# Crystals that contain gold: Fermi velocity and mean nearest-neighbour distance

Calculations with PBE in GPAW supply the Fermi velocity and mean nearest-neighbour distance of 10 crystals that contain gold, which the following table sets side by side.

| crystal | mean Fermi velocity (×10⁵ m/s) | mean nearest-neighbour distance (Å) |
|---|---|---|
| TiAu (CsCl type) | 2.73 | 2.837 |
| AuPd (R-3m) | 4.97 | 2.863 |
| ScAu2 (I4/mmm) | 5.69 | 2.887 |
| AuSbTe2 (R3m) | 8.06 | 2.910 |
| CuAuTe2 (R-3m) | 8.14 | 2.794 |
| SrAu2 (P6/mmm) | 8.15 | 2.991 |
| Cu2AuSn (Heusler) | 10.62 | 2.772 |
| Ga3Au (Fm-3m) | 11.00 | 2.893 |
| InAu2Sn (F-43m) | 11.10 | 3.070 |
| AlAu (R-3m) | 11.16 | 2.715 |

The Fermi velocities scatter without a clear trend when we order the crystals by mean nearest-neighbour distance. The Fermi velocity ranges from 2.73 ×10⁵ m/s for TiAu up to 11.16 ×10⁵ m/s for AlAu. Similar mean nearest-neighbour distances do not guarantee similar Fermi velocities. ScAu2 has 2.887 Å and 5.69 ×10⁵ m/s, while Ga3Au has 2.893 Å and 11.00 ×10⁵ m/s.